Using FLEUR with PBEsol, the net spin moment per atom and degree of spin polarisation near the Fermi level were calculated for 9 crystals that contain copper, and the results are gathered in the table. We used crystal structures relaxed earlier with r2SCAN.

| crystal | structure | net moment per atom (μB) | degree of spin polarisation (%) |
|---|---|---|---|
| Ti3Cu4 | I4/mmm | 0.048 | 1.2 |
| Al4CoCu2Pt | Cmmm | 0.072 | 19.2 |
| Ni2CuAg | F-43m | 0.128 | 50.9 |
| AlCoCu | half-Heusler | 0.196 | 39.9 |
| CoCu2Sn | Heusler | 0.225 | 46.9 |
| TiCu2 | Cmcm | 0.278 | 13.4 |
| CoCuAgIr | P3m1 | 0.563 | 29.5 |
| SrMnCuAs2 | I-4m2 | 0.775 | 42.3 |
| TiCuMo | half-Heusler | 0.785 | 12.1 |

At one end of the range sits Ni2CuAg, with a degree of spin polarisation near the Fermi level of 50.9 %. At the other end is Ti3Cu4, with 1.2 %. Within this table, the net spin moment per atom and the degree of spin polarisation near the Fermi level show no clear relation to each other. With a net spin moment per atom of 0.775 μB for SrMnCuAs2 and 0.785 μB for TiCuMo, the two are almost alike in this respect, but their degree of spin polarisation near the Fermi level is quite different: 42.3 % against 12.1 %. The 3 crystals that contain titanium have a mean degree of spin polarisation near the Fermi level of 8.9 %, compared with 38.1 % for the rest.